The table below lists change in volume per atom and distance to the site's neighbours for 11 point defects in crystals that contain ruthenium, all calculated with PET-MAD-S 1.6 in UPET.

\begin{tabular}{lrrrr}
\hline
crystal & crystal structure & defect & change in volume (\%) & mean distance to neighbours (Å) \\
\hline
Sr2TiRuO6 & P4/mmm & Na-doped, cell of 40 atoms & -0.8 & 2.7814 \\
Al4CoRu & R-3m & 6.25\% Ge & -0.4 & 2.3645 \\
PtRu5 & P-6m2 & Cu-doped, +1.5\% biaxial strain in the (0001) plane, cell of 24 atoms & -0.3 & 2.7094 \\
Al2NiRu & P4/mmm & Ir-doped, cell of 32 atoms & 0.0 & 2.7218 \\
Al3CuIr2Ru2 & I-4m2 & 16.7\% Ge & 0.2 & 2.5634 \\
RuWO5 & Pmma & Nb-doped, cell of 28 atoms & 0.2 & 1.9358 \\
RhRu5 & Pmm2 & 12.5\% Ag & 0.4 & 2.7172 \\
Al3Ru2 & I4/mmm & Cd-doped, cell of 45 atoms & 1.0 & 2.8217 \\
CuRu3 & P-6m2 & 11.1\% Ag & 1.1 & 2.7153 \\
BaRuO3 & R-3m & In-doped, cell of 30 atoms & 2.9 & 2.1543 \\
VRuN & I-4m2 & Se-doped, cell of 30 atoms & 5.5 & 2.3986 \\
\hline
\end{tabular}

The distance to the site's neighbours is largest for Cd-doped Al3Ru2, at 2.8217 Å, and smallest for Nb-doped RuWO5, at 1.9358 Å. There is no obvious pattern connecting distance to the site's neighbours with change in volume per atom in the table. Taking the 3 crystals that contain oxygen as one group, their mean distance to the site's neighbours is 2.2905 Å, while the rest of the table averages 2.6265 Å.